Calculations with PBE in VASP 6.6.1 supply the substitution energy and change in volume per atom of the 13 aluminium-doped crystals that contain oxygen shown below.

| crystal | crystal structure | defect | substitution energy (eV) | change in volume (%) |
|---|---|---|---|---|
| Rh3IrO8 | C2/m | Al-doped, cell of 24 atoms | −4.947 | −1.599 |
| CaCu2O3 | Pmmn | Al-doped, cell of 24 atoms | −4.617 | 2.210 |
| CoPdO2 | R-3m | Al-doped, cell of 28 atoms | −4.606 | 0.108 |
| MgPtO2 | R-3m | Al-doped, cell of 28 atoms | −3.944 | 1.738 |
| GaIn3O6 | R3 | Al-doped, cell of 40 atoms | −2.728 | −0.872 |
| MgZn3O4 | P3m1 | Al-doped, cell of 32 atoms | −2.651 | −0.176 |
| ZnO | rock salt | Al-doped, cell of 32 atoms | −2.612 | 0.365 |
| MgZnO2 | P3m1 | Al-doped, cell of 32 atoms | −2.450 | −0.067 |
| Si2SnO6 | C2 | Al-doped, cell of 36 atoms | −2.151 | −0.138 |
| Mg3ZnO4 | Cmmm | Al-doped, cell of 32 atoms | −0.972 | 0.982 |
| Mg4ZnO5 | R-3m | Al-doped, cell of 40 atoms | −0.951 | 0.681 |
| SiO2 | P4_2/mnm | Al-doped, cell of 48 atoms | 0.695 | 0.854 |
| Mg4SiSnO8 | F-43m | Al-doped, cell of 28 atoms | 1.028 | 0.454 |

- Within this set of crystals, the change in volume per atom shows no evident dependence on the substitution energy.
- The largest change in volume per atom in the table belongs to Al-doped CaCu2O3 (2.210 %). The smallest is that of Al-doped Rh3IrO8 (−1.599 %).
- The change in volume per atom of Al-doped CaCu2O3 is 2.210 %, that of Al-doped CoPdO2 is 0.108 %, even though the two crystals hardly differ in substitution energy (−4.617 eV and −4.606 eV).

Each defect is taken to be neutral. In computing its energy, atoms are exchanged with the pure elements.